# Crystals that contain silicon: net spin moments per atom

What follows are calculated net spin moments per atom for 16 crystals that contain silicon. I did the calculations in PySCF at the PBE level. All structures had been relaxed with PBEsol first, and I used them as they were. I added the mean atomic mass for comparison, but it comes straight from the formula rather than from the calculations.

| crystal | net moment per atom (μB) | mean atomic mass (u) |
|---|---|---|
| SrFeSiO2 (P4/mmm) | 0.51 | 41 |
| MnSi (P2_13) | 0.50 | 42 |
| CoSi (CsCl type) | 0.33 | 44 |
| CoNiSi (half-Heusler) | 0.50 | 49 |
| Fe3Si (Cu3Au type) | 1.56 | 49 |
| Fe4Si3Sn (R3) | 0.52 | 53 |
| Co3SiGe (P-6m2) | 0.41 | 56 |
| Fe6Si3Ge2Sn (P3m1) | 0.57 | 57 |
| NbMnSi (P-62m) | 0.28 | 59 |
| MnCoRuSi (F-43m) | 1.00 | 61 |
| FeCoRuSi (F-43m) | 1.17 | 61 |
| Fe4Si3Pb (R3) | 0.54 | 64 |
| LiTbSi (half-Heusler) | 2.41 | 65 |
| Ru4SiGe (P-6m2) | 0.01 | 84 |
| TaMnSi (P-62m) | 0.23 | 88 |
| EuIn2SiGe (I4mm) | 1.41 | 96 |

I get the largest net spin moment per atom for LiTbSi (2.41 μB) and the smallest net spin moment per atom for Ru4SiGe (0.01 μB). I can't find any clear relation between net spin moment per atom and mean atomic mass in this table.